For 7 crystals of space group P-3m1 that contain tin, the formation energy and lattice parameter a listed here come from calculations with LDA, carried out in Quantum ESPRESSO 7.5. The mean atomic mass listed in the table is not a result of the calculations. It follows directly from the chemical formula.

| crystal | formation energy (eV/atom) | a (Å) | mean atomic mass (u) |
|---|---|---|---|
| Sn3C | 0.731 | 3.540 | 92.04 |
| SnP | -0.002 | 4.076 | 74.84 |
| CuAg5Sn6 | -0.024 | 4.240 | 109.60 |
| CuAu5Sn6 | -0.199 | 4.257 | 146.72 |
| Sn3TeSe2 | -0.382 | 4.251 | 106.95 |
| SnPb2S3 | -0.590 | 4.094 | 104.88 |
| Sr3Ti2SnO9 | -3.234 | 5.530 | 41.42 |

At one end of the range stands Sr3Ti2SnO9, whose lattice parameter a of 5.530 Å is the largest here. At the other end is Sn3C, with 3.540 Å. As a rule, crystals with a larger lattice parameter a here have a lower formation energy, though the pattern is not without exceptions. The comparison between CuAu5Sn6 and SnPb2S3 breaks the pattern. The lattice parameter a is 4.257 Å for CuAu5Sn6 and 4.094 Å for SnPb2S3, but the formation energy of CuAu5Sn6, -0.199 eV/atom, is higher than the -0.590 eV/atom found for SnPb2S3.